Density of states near the Fermi level and net spin moment per atom for a set of films that contain iron

Please find below the density of states near the Fermi level and net spin moment per atom of 17 films that contain iron, which I calculated with WC in FLEUR. The calculations used crystal structures that had previously been relaxed with PBEsol.

```
crystal	crystal structure	film	DOS within 0.2 eV of the Fermi level (states/eV per atom)	net moment per atom (μB)
FeNi2(110)	I4/mmm	8.7 Å	0.97	1.337
FeNi3(111)	Cu3Au type	6.0 Å	0.98	1.213
FeNiB(110)	Fmmm	7.1 Å	0.82	0.700
Fe4Co(001)	I4/mmm	21.1 Å	0.97	2.336
FeCo(110)	–	10 Å, Co at the surface	0.69	2.219
Fe3Sn(0001)	–	8 Å, Sn at the surface	0.71	1.675
FeRu2Sn(110)	Heusler	6.5 Å	1.06	0.884
CrFe2(10-10)	–	10 Å, Fe at the surface	1.08	1.286
FeCo2Pt(110)	–	8 Å, Pt at the surface	1.08	1.635
FePt(110)	P4/mmm	7.6 Å	1.11	1.681
Mn2Fe5Co3(110)	–	10 Å, Mn at the surface	0.95	2.404
MnFe2(001)	Fmmm	17.9 Å	1.21	1.658
Fe2O3(10-11)	R-3c	7.8 Å	0.62	0.784
Fe5Co3Ru2(110)	–	10 Å, Ru at the surface	1.06	1.945
MnFeCo2(110)	–	8 Å, Mn at the surface	0.81	2.273
Fe3Ni(010)	Cmmm	3.9 Å	1.21	2.249
FeNi(110)	P4/mmm	10.5 Å	0.88	1.669
```

Across these crystals, the density of states near the Fermi level and the net spin moment per atom vary without any clear relation to each other. FeNiB(110) and MnFeCo2(110) have nearly the same density of states near the Fermi level (0.82 states/eV per atom and 0.81 states/eV per atom) but clearly different values of net spin moment per atom (0.700 μB and 2.273 μB).